Change in volume per atom, distance to the site's neighbours and substitution energy, computed for point defects in crystals that contain cadmium

Here are 12 point defects in crystals that contain cadmium, and for each one we've got the change in volume per atom, distance to the site's neighbours and substitution energy, computed with MACE-MPA-0+D3(BJ) using MACE.

```
crystal,crystal structure,defect,change in volume (%),mean distance to neighbours (Å),substitution energy (eV)
MgZn4CdO6,P3m1,"N-doped, cell of 36 atoms",-0.1,1.961,4.32
MgZnCdO3,Cm,"N-doped, cell of 24 atoms",0.5,2.080,5.20
ZnIn4CdO8,F-43m,"N-doped, cell of 28 atoms",0.6,2.134,4.03
ZnCdSeS,P3m1,"P-doped, cell of 32 atoms",-1.3,2.350,1.35
CdGeAs2,I-42d,"Si-doped, cell of 32 atoms",-0.8,2.374,-0.15
Zn2CdTeS2,P3m1,"Sb-doped, cell of 36 atoms",1.3,2.646,2.00
CdCuAgSiS4,I-4,"Sb-doped, cell of 32 atoms",1.1,2.688,1.85
MgCdCl4,C2/m,"Sb-doped, cell of 36 atoms",2.4,2.689,1.85
CdI2,P6_3mc,"Se-doped, cell of 24 atoms",-0.6,2.697,1.31
CdTe,P3_121,"V-doped, cell of 24 atoms",-5.0,2.823,1.33
NaCdSb,Pnma,"In-doped, cell of 24 atoms",1.0,2.922,0.25
Cd5TeSeS3,R3m,"I-doped, cell of 40 atoms",0.1,2.997,-0.45
```

The range of substitution energy runs from −0.45 eV for I-doped Cd5TeSeS3 up to 5.20 eV for N-doped MgZnCdO3. Distance to the site's neighbours and substitution energy mostly pull in opposite directions in this table. One exception is Sb-doped MgCdCl4 against Si-doped CdGeAs2: Sb-doped MgCdCl4 has the larger distance to the site's neighbours (2.689 Å versus 2.374 Å), but its substitution energy is higher, 1.85 eV versus −0.15 eV. The 3 crystals that contain oxygen have a mean substitution energy of 4.52 eV, the rest 1.04 eV.

We treat the defects as neutral, with energies for atoms exchanged with the pure elements.